For 12 gold-doped crystals that contain silicon, the distance to the site's neighbours, substitution energy, density of states near the Fermi level and change in volume per atom given here were calculated with PBEsol, using VASP.

```
crystal,crystal structure,defect,mean distance to neighbours (Å),substitution energy (eV),DOS within 0.4 eV of the Fermi level (states/eV per atom),change in volume (%)
NiCuSi,half-Heusler,"Au-doped, cell of 24 atoms",2.4230,0.34,0.5,2.20
CoSi2,R-3m,"Au-doped, −1% biaxial strain in the (111) plane, cell of 24 atoms",2.4782,2.26,0.3,2.40
CoNi3Si8,Cmmm,"Au-doped, cell of 24 atoms",2.4914,2.57,0.3,4.69
CoNiSi4,R-3m,"Au-doped, cell of 24 atoms",2.4943,2.29,0.2,4.10
Co2NiRuSi8,P4/mmm,"Au-doped, cell of 24 atoms",2.5333,1.79,0.3,4.30
NiRuSi4,P4/mmm,"Au-doped, cell of 24 atoms",2.5356,1.22,0.3,2.05
CoIrSi4,P4/mmm,"Au-doped, cell of 24 atoms",2.5406,1.64,0.3,1.73
CoPdSi4,P4/mmm,"Au-doped, cell of 24 atoms",2.5417,1.40,0.2,1.32
Co3NiSi4,R3,"Au-doped, cell of 32 atoms",2.6176,2.83,0.4,2.67
Pd2Si,I4/mmm,"Au-doped, +1.5% biaxial strain in the (001) plane, cell of 24 atoms",2.7075,1.07,0.4,0.18
Pt2Si,I4/mmm,"Au-doped, cell of 24 atoms",2.7227,1.32,0.3,0.95
Pd6Si2Ge,P-62m,"Au-doped, cell of 27 atoms",2.7817,0.76,0.2,0.58
```

Crystals with a larger change in volume per atom tend, on the whole, to have a higher substitution energy as well. The tendency does not hold for Au-doped NiCuSi and Au-doped Pt2Si. With a change in volume per atom of 2.20 %, Au-doped NiCuSi exceeds Au-doped Pt2Si (0.95 %) in this respect, but its substitution energy of 0.34 eV is lower than that of Au-doped Pt2Si, which is 1.32 eV. The change in volume per atom ranges from 0.18 % for Au-doped Pd2Si to 4.69 % for Au-doped CoNi3Si8. The 6 crystals that contain nickel have a mean change in volume per atom of 3.33 %, against 1.19 % for the remaining entries.